# Calculated formation energy and minimum direct gap of crystals of space group Cm

The values in the table below are the formation energy and minimum direct gap of 13 crystals of space group Cm, calculated with PBEsol using Quantum ESPRESSO 7.5.

| crystal | formation energy (eV/atom) | minimum direct gap (eV) |
|---|---|---|
| Na3TaNb2O9 | -2.60 | 2.493 |
| YGaInN3 | -0.71 | 1.824 |
| MgZnCd2S4 | -0.86 | 1.599 |
| Zn5Se2S3 | -0.75 | 1.469 |
| Cs6ZnSnTe6 | -0.84 | 1.113 |
| ScGa2In3P6 | -0.35 | 0.940 |
| Zr2HfSi2GeN8 | -1.03 | 0.892 |
| Y3Sc2Al3N8 | -1.54 | 0.813 |
| Ga6As5P | -0.33 | 0.632 |
| Al4Sb3P | -0.18 | 0.397 |
| Sn2Pb3Te4Se | -0.36 | 0.197 |
| GaIn2N3 | -0.18 | 0.177 |
| ScGa2In3As6 | -0.30 | 0.169 |

The formation energy and the minimum direct gap broadly run against each other here, so that a higher formation energy usually comes with a smaller minimum direct gap. YGaInN3 and Y3Sc2Al3N8 go against the trend. With a formation energy of -0.71 eV/atom, YGaInN3 lies above Y3Sc2Al3N8 at -1.54 eV/atom, while its minimum direct gap is larger, at 1.824 eV against 0.813 eV. Of all the crystals in the table, Na3TaNb2O9 has the largest minimum direct gap, at 2.493 eV, while ScGa2In3As6 has the smallest, at 0.169 eV.